# Computed volume per atom, formation energy and density for crystals of space group P4/mmm

Calculations with r2SCAN in VASP 6.6.1 provided the volume per atom, formation energy and density of 9 crystals of space group P4/mmm, which are listed in the table below.

| crystal | volume per atom (Å³) | formation energy (eV/atom) | density (g/cm³) |
|---|---|---|---|
| Al5PtW2 | 14.99 | -0.188 | 9.7 |
| Mg2ZnCdO4 | 10.67 | -2.092 | 5.6 |
| Ba2GePbO6 | 13.90 | -2.145 | 7.8 |
| Al2Ru | 16.66 | -0.559 | 5.2 |
| Al4CuRu | 16.45 | -0.324 | 4.6 |
| Cd7Pb | 23.19 | 0.048 | 8.9 |
| LuAl2BiO6 | 10.20 | -2.849 | 8.7 |
| Al5AgWMo | 15.31 | -0.095 | 7.1 |
| ScAlP2 | 17.74 | -0.940 | 3.1 |

Of all entries, Cd7Pb shows the highest formation energy and LuAl2BiO6 the lowest, with values of 0.048 eV/atom and -2.849 eV/atom. The volume per atom and the formation energy tend to rise together: where the volume per atom is larger, the formation energy is mostly higher too. One counterexample is ScAlP2, whose volume per atom of 17.74 Å³ is larger than that of Al5PtW2 (14.99 Å³). Its formation energy of -0.940 eV/atom is nevertheless lower than the -0.188 eV/atom found for Al5PtW2.